## Computed distance to the site's neighbours and change in volume per atom for chlorine-doped crystals that contain tellurium

The table below lists the distance to the site's neighbours and change in volume per atom of 18 chlorine-doped crystals that contain tellurium. I calculated all values with r2SCAN in VASP 6.6.1.

```
crystal      crystal structure                      defect  mean distance to neighbours (Å)  change in volume (%)
Mg3TeSeS                  Imm2  Cl-doped, cell of 30 atoms                             2.69                   1.7
Cd4TeSe3                P4/mmm  Cl-doped, cell of 32 atoms                             2.93                  -1.1
Zn3CdTeS3                 P3m1  Cl-doped, cell of 32 atoms                             2.70                   0.3
CdTe               zinc blende  Cl-doped, cell of 32 atoms                             2.82                   0.0
HgTe               zinc blende  Cl-doped, cell of 32 atoms                             3.02                   0.3
Sn2TeS3                   Ima2  Cl-doped, cell of 24 atoms                             2.86                   1.0
PdTe2                     Pa-3  Cl-doped, cell of 24 atoms                             2.90                  -0.2
Te5Se                       C2  Cl-doped, cell of 36 atoms                             2.82                  -1.4
CdSn2Te2Se                P3m1  Cl-doped, cell of 24 atoms                             3.08                   0.5
Mg6TeSe3S2                P3m1  Cl-doped, cell of 48 atoms                             2.66                   0.3
BeTe               zinc blende  Cl-doped, cell of 54 atoms                             2.55                  -0.6
Zn6TeSe3S2                  Pm  Cl-doped, cell of 24 atoms                             2.60                   1.6
PtTe2                CdI2 type  Cl-doped, cell of 27 atoms                             2.78                   0.4
Mg3ZnTe4                 P-43m  Cl-doped, cell of 32 atoms                             2.98                   0.1
Re3MoTe4S4                 R3m  Cl-doped, cell of 24 atoms                             2.41                  -0.1
Zn2TeSe                  P-4m2  Cl-doped, cell of 32 atoms                             2.66                   1.3
Zn3CdTe2Se2                 Pm  Cl-doped, cell of 32 atoms                             2.75                   1.5
Sn2Sb2Te5                   Cm  Cl-doped, cell of 36 atoms                             3.19                   0.1
```

The change in volume per atom ranges from -1.4 % for Cl-doped Te5Se up to 1.7 % for Cl-doped Mg3TeSeS. Knowing the change in volume per atom of a crystal in this table tells me little about its distance to the site's neighbours. The 5 crystals that contain zinc have a mean change in volume per atom of 1.0 %. For the others the mean is 0.1 %.